### Results for crystals that contain cadmium: band gap, maximum zone-centre phonon frequency without LO shift, mean nearest-neighbour distance and minimum optical phonon frequency

Using Quantum ESPRESSO at the PBE level, we calculated the band gap, maximum zone-centre phonon frequency without LO shift, mean nearest-neighbour distance and minimum optical phonon frequency of 9 crystals that contain cadmium. The values are listed below.

| crystal | structure | band gap (eV) | max. phonon at Γ, no LO shift (cm⁻¹) | mean nearest-neighbour distance (Å) | min. optical phonon at Γ (cm⁻¹) |
|---|---|---|---|---|---|
| CdPtF6 | R-3 | 2.05 | 576.49 | 2.0038 | 103 |
| MgZn2CdO4 | Cm | 0.82 | 532.52 | 2.0198 | 68 |
| CdZnS2 | Pmn2_1 | 1.38 | 306.97 | 2.4058 | 45 |
| ZnCdSeS | Pmm2 | 0.87 | 254.90 | 2.4621 | 60 |
| Cd3SiO | Pm-3m | 0.00 | 314.99 | 2.4950 | -87 |
| Cd2SeS | Pmn2_1 | 0.63 | 260.40 | 2.5990 | 39 |
| ZnCd2TeSe2 | P3m1 | 0.47 | 204.59 | 2.6153 | 31 |
| MgCdAg2 | Heusler | 0.00 | 197.88 | 2.9061 | 86 |
| Hf2Cd | I4/mmm | 0.00 | 144.06 | 3.0740 | 80 |

- Compare CdPtF6 and MgZn2CdO4. Their mean nearest-neighbour distances are close, 2.0038 Å and 2.0198 Å, yet their band gaps are not: 2.05 eV for CdPtF6 against 0.82 eV for MgZn2CdO4.
- If the crystals are compared in pairs, the one with the larger mean nearest-neighbour distance usually has the smaller band gap.
- Compare ZnCd2TeSe2 with Cd3SiO: ZnCd2TeSe2 has the larger mean nearest-neighbour distance (2.6153 Å against 2.4950 Å) but the larger band gap (0.47 eV against 0.00 eV).

As is usual for PBE, the calculated band gaps are likely to be smaller than measured ones. Look down the phonon frequencies in the table above. A negative number there stands for an imaginary frequency, and this tells us that the structure is unstable in this form.